Calculations with PW91, performed in GPAW, provide the maximum zone-centre phonon frequency without LO shift, minimum optical phonon frequency and lattice parameter a of the 8 crystals with the half-Heusler structure shown below.

| crystal | max. phonon at Γ, no LO shift (cm⁻¹) | min. optical phonon at Γ (cm⁻¹) | a (Å) |
|---|---|---|---|
| LuPtSb | 138.91 | 129 | 6.54 |
| PdPtSi | 307.58 | 167 | 5.74 |
| LiZnN | 461.66 | 320 | 4.93 |
| HfNiSn | 219.96 | 165 | 6.11 |
| YPtSb | 174.15 | 122 | 6.61 |
| TiNiSn | 243.49 | 216 | 5.94 |
| NiPdSi | 338.90 | 202 | 5.55 |
| ZrNiSn | 220.21 | 190 | 6.14 |

Values of the lattice parameter a extend from 6.61 Å in the case of YPtSb to 4.93 Å in the case of LiZnN. Crystals with a larger lattice parameter a generally have a lower maximum zone-centre phonon frequency without LO shift. Compared with LuPtSb, YPtSb has a larger lattice parameter a (6.61 Å versus 6.54 Å) but a higher maximum zone-centre phonon frequency without LO shift (174.15 cm⁻¹ versus 138.91 cm⁻¹), contrary to the general pattern.